VASP 6.6.1 calculations at the r2SCAN level supplied the band gap, mean nearest-neighbour distance, surface energy and electron affinity of the 11 films that contain nitrogen collected here.

| crystal | crystal structure | film | band gap (eV) | mean nearest-neighbour distance (Å) | surface energy (J/m²) | electron affinity (eV) |
|---|---|---|---|---|---|---|
| AlBPN(11-20) | P3m1 | 4.7 Å | 1.755 | 1.6826 | 1.51 | 3.8 |
| Ga2AsN(11-20) | R3m | 5.4 Å | 0.612 | 2.0400 | 0.52 | 4.5 |
| ScInN2(010) | Pmmn | 9.2 Å | 1.730 | 2.2479 | 1.10 | 2.5 |
| ScAl3N4(11-20) | P3m1 | 4.8 Å | 2.331 | 1.8562 | 2.05 | 2.5 |
| AlN(001) | rock salt | 10.1 Å | 3.874 | 2.0056 | 1.55 | 1.1 |
| GaAlN2(100) | Pca2_1 | 10.9 Å | 2.583 | 1.8503 | 2.15 | 3.3 |
| YN(001) | rock salt | 9.7 Å | 0.686 | 2.3507 | 1.14 | 2.6 |
| CsCSN(100) | Pnma | 8.2 Å | 4.767 | 1.7950 | 0.13 | 0.9 |
| Sn3N4(0001) | P6_3/m | 8.6 Å | 0.315 | 2.0094 | 1.84 | 5.6 |
| InN(110) | zinc blende | 5.4 Å | 0.753 | 2.0918 | 1.57 | 4.5 |
| AlBN2(11-20) | R3m | 7.1 Å | 2.585 | 1.5909 | 1.47 | 2.4 |

The largest band gap in the table belongs to CsCSN(100), at 4.767 eV, and the smallest band gap to Sn3N4(0001), at 0.315 eV. Where the electron affinity is larger, the band gap is usually smaller. One pair that goes against it is GaAlN2(100) and ScInN2(010). Although GaAlN2(100) has the larger electron affinity, 3.3 eV compared with 2.5 eV, its band gap of 2.583 eV is larger than the 1.730 eV of ScInN2(010).